Calculated band gap, effective electron mass and effective hole mass of crystals of space group P3m1

For each of 7 crystals of space group P3m1, the workflow calculated the band gap, effective electron mass and effective hole mass with PBE+D3(BJ), using SIESTA. The results are collected in the following table. The geometries entering the workflow had already been relaxed using PBE, not the method of the property calculations.

| crystal | band gap (eV) | electron mass (mₑ) | hole mass (mₑ) |
|---|---|---|---|
| Zn2Cd5HgSe8 | 0.311 | 0.05 | 0.166 |
| AlGa2As2P | 0.884 | 0.08 | 0.156 |
| ZnCdSeS | 0.848 | 0.11 | 0.343 |
| MgZn2Cd3S6 | 1.533 | 0.17 | 0.504 |
| Mg3Cd3SeS5 | 1.793 | 0.21 | 0.567 |
| Mg3Zn2CdO6 | 0.628 | 0.28 | 0.869 |
| SiSnC2 | 1.209 | 0.36 | 0.447 |

In general, a larger effective hole mass goes along with a larger effective electron mass in these crystals, with some exceptions. The tendency does not hold for Mg3Cd3SeS5 and SiSnC2. Here the crystal with the larger effective hole mass is Mg3Cd3SeS5 (0.567 mₑ against 0.447 mₑ), but the effective electron mass of Mg3Cd3SeS5 (0.21 mₑ) is smaller than that of SiSnC2 (0.36 mₑ). Of the crystals in the table, Mg3Zn2CdO6 has the largest effective hole mass, at 0.869 mₑ, and AlGa2As2P the smallest effective hole mass, at 0.156 mₑ.

Band gaps calculated with PBE+D3(BJ) are usually smaller than measured ones.